Table of density, effective electron mass and minimum direct gap for crystals that contain nitrogen

The table lists density, effective electron mass and minimum direct gap for 10 crystals that contain nitrogen, calculated with PBEsol in VASP 6.6.1.

```
crystal        structure  density (g/cm³)  electron mass (mₑ)  minimum direct gap (eV)
BaPbC2S2N2Cl2         Pm              4.1                0.80                     2.93
LuSc3N4            P-43m              5.1                0.79                     2.27
Li14P2N6O3           P-3              2.2                0.65                     3.96
Sc2AlInN4           R-3m              5.5                0.52                     2.02
YAl5N6              P2/m              4.5                0.41                     1.83
BeAl2SiN4          I-42m              3.2                0.37                     3.27
Zr3Sn3N8              R3              5.7                0.28                     1.19
ScInN2              Cmmm              6.5                0.19                     1.19
ScAl3In4N8            Pm              5.4                0.18                     1.01
ScGa4InN6             Cm              5.8                0.17                     1.60
```

In general, where the density is higher, the minimum direct gap is smaller. The tendency does not hold for ScGa4InN6 compared with ScAl3In4N8. Although the density of ScGa4InN6 is higher (5.8 g/cm³ against 5.4 g/cm³), its minimum direct gap, 1.60 eV, is larger than the 1.01 eV of ScAl3In4N8.